# Maximum atomic spin moment and maximum gap near the Fermi level of point defects in crystals that contain silicon

The table lists 8 point defects in crystals that contain silicon with their maximum atomic spin moment and maximum gap near the Fermi level. All values were calculated with r2SCAN in VASP 6.6.1. Before these calculations, all structures had been relaxed with PBE.

| crystal | crystal structure | defect | max. spin moment of an atom (μB) | max. gap near the Fermi level (eV) |
|---|---|---|---|---|
| Hf2SiGeO8 | I-4 | Hf vacancy (site 1 of 2), cell of 23 atoms | 0.6 | 3.45 |
| Si2GeN4 | Cc | Sb-doped, cell of 28 atoms | 0.2 | 1.47 |
| Si2GeO6 | C2 | Al-doped, cell of 36 atoms | 0.2 | 4.87 |
| HfSiGe2Sn4O16 | Fmmm | Sn vacancy (site 2 of 2), cell of 23 atoms | 0.4 | 1.61 |
| TiSiO4 | I-4m2 | Ti interstitial, −1.5% biaxial strain in the (001) plane, cell of 25 atoms | 1.6 | 3.07 |
| SiO2 | P4_2/mnm | Si vacancy, cell of 23 atoms | 0.5 | 5.80 |
| Zr2SiGeO8 | I-4 | Zr vacancy (site 1 of 2), cell of 23 atoms | 0.6 | 3.36 |
| SiGeO4 | I-4 | Al-doped, +2.25% biaxial strain in the (001) plane, cell of 24 atoms | 0.2 | 4.91 |

In this table, the maximum atomic spin moment and the maximum gap near the Fermi level show no clear relation. Of all crystals here, the Si vacancy in SiO2 has the largest maximum gap near the Fermi level. Its value is 5.80 eV. The smallest maximum gap near the Fermi level belongs to Sb-doped Si2GeN4, with 1.47 eV.